Formation energy, density and volume per atom for a set of crystals that contain phosphorus

Calculations with PBE in VASP 6.6.1 have given us the formation energy, density and volume per atom of 10 crystals that contain phosphorus, which are set out in the table below.

```
crystal       structure  formation energy (eV/atom)  density (g/cm³)  volume per atom (Å³)
InCd2P             Cmcm                        0.07              5.9                  26.1
CuPSe2              R3m                        0.02              4.6                  22.6
KSi3P3             Pnma                       -0.27              2.1                  24.0
Cs4Sb3As2P           Cm                       -0.41              3.8                  46.8
Al2Ga4AsP2N3         C2                       -0.42              4.5                  15.8
Nb4Ir3P8          P-4m2                       -0.49              8.6                  15.5
SrCo2AsP         P4/mmm                       -0.73              5.9                  17.5
Li3PSe2S2          Fmm2                       -0.85              2.6                  21.6
Sc2ZrRu3P3         Amm2                       -1.16              7.0                  15.2
WP2O8              Pnnm                       -2.03              4.0                  14.0
```

Among these crystals, Cs4Sb3As2P has the largest volume per atom, at 46.8 Å³, while WP2O8 has the smallest, at 14.0 Å³. On the whole, crystals with a higher formation energy also tend to have a larger volume per atom, although the trend is not without exceptions. This tendency does not hold everywhere. CuPSe2 has a higher formation energy than Cs4Sb3As2P (0.02 eV/atom against -0.41 eV/atom), yet its volume per atom of 22.6 Å³ is smaller than the 46.8 Å³ of Cs4Sb3As2P.

Since PBE typically overestimates volumes slightly, the densities it gives are slightly lower than measured.